## Volume per atom and density of crystals with the cubic perovskite structure

For 12 crystals with the cubic perovskite structure, we worked out the volume per atom and density. The method was PBEsol, and the program was VASP. The table shows the values.

| crystal | volume per atom (Å³) | density (g/cm³) |
|---|---|---|
| LaAlS3 | 19.75 | 4.4 |
| KHgF3 | 18.52 | 5.3 |
| NaAgF3 | 15.56 | 4.0 |
| LaAuO3 | 13.81 | 9.2 |
| MgTaO3 | 12.49 | 6.7 |
| MgNbO3 | 12.39 | 4.4 |
| TiClF3 | 12.34 | 3.8 |
| LaGaO3 | 11.56 | 7.4 |
| SrCrO3 | 10.85 | 5.7 |
| MgVO3 | 10.24 | 4.0 |
| SiPbO3 | 10.18 | 9.2 |
| GaCoO3 | 9.68 | 6.1 |

In the table, the volume per atom ranges from 9.68 Å³ for GaCoO3 to 19.75 Å³ for LaAlS3. So LaAlS3 has the largest volume per atom and GaCoO3 the smallest volume per atom. There is no clear trend between volume per atom and density in this set of crystals. The mean atomic mass divided by the volume per atom gives the density. In units of u and Å³, this ratio times 1.6605 is the density in g/cm³. The mean volume per atom is 11.40 Å³ for the 8 crystals that contain oxygen. It is 16.54 Å³ for the other crystals.